**Crystals of space group R-3 and their calculated Young's modulus, bulk modulus and transverse speed of sound**

These 8 crystals of space group R-3 are listed with their Young's modulus, bulk modulus and transverse speed of sound, which we calculated with MACE-MPA-0 in MACE.

| crystal | Young's modulus (GPa) | bulk modulus (GPa) | transverse speed of sound (km/s) |
|---|---|---|---|
| AlIn3O6 | 179.51 | 167.19 | 3.25 |
| Sc2AlRuO6 | 173.28 | 160.22 | 3.68 |
| ZrCoO3 | 154.19 | 157.43 | 3.25 |
| CaLa2SiO6 | 134.30 | 140.46 | 2.93 |
| La2CdSiO6 | 107.41 | 139.76 | 2.41 |
| ScGaBi2O6 | 140.99 | 95.74 | 2.69 |
| SnPbBi2O6 | 79.29 | 68.52 | 1.93 |
| Na2NbSbO6 | 88.92 | 68.16 | 2.82 |

The bulk modulus spans from Na2NbSbO6, at 68.16 GPa, to AlIn3O6, at 167.19 GPa. A higher Young's modulus usually comes with a higher bulk modulus here, with some exceptions. Compare ScGaBi2O6 and CaLa2SiO6. The Young's modulus of ScGaBi2O6 is higher (140.99 GPa against 134.30 GPa), but its bulk modulus is lower (95.74 GPa against 140.46 GPa). One limit of these calculations is that they do not show whether the crystals can be made. Some of them are purely on paper.